### Table of density, band gap and volume per atom for crystals that contain chlorine

The table lists the density, band gap and volume per atom of 9 crystals that contain chlorine, as calculated with PBE in GPAW.

| crystal | structure | density (g/cm³) | band gap (eV) | volume per atom (Å³) |
|---|---|---|---|---|
| Y2Ni3PCl | R3m | 5.7 | 0.00 | 17.616 |
| CaClF | P4/nmm | 3.0 | 5.66 | 17.699 |
| LiCl | zinc blende | 1.7 | 5.95 | 21.042 |
| Cs2Ga2Cl3F3 | R3m | 3.8 | 3.12 | 25.030 |
| CaCl2 | fluorite | 2.4 | 4.87 | 25.503 |
| LiAgBrCl | P3m1 | 3.6 | 2.09 | 26.428 |
| K3BrCl2 | P3m1 | 2.2 | 4.38 | 33.849 |
| K5Br2Cl3 | C2/m | 2.2 | 4.57 | 34.127 |
| Cs2AgAuI3Cl3 | Fmm2 | 4.5 | 0.91 | 39.321 |

The density ranges from 1.7 g/cm³ for LiCl to 5.7 g/cm³ for Y2Ni3PCl. As a rule, crystals whose density is higher have a smaller band gap. One departure is seen for CaClF, whose density of 3.0 g/cm³ is higher than the 2.2 g/cm³ of K3BrCl2, while its band gap of 5.66 eV is larger than the 4.38 eV of K3BrCl2.

Some of these crystals exist only on paper, and calculations of this kind do not reveal whether all of them can be made.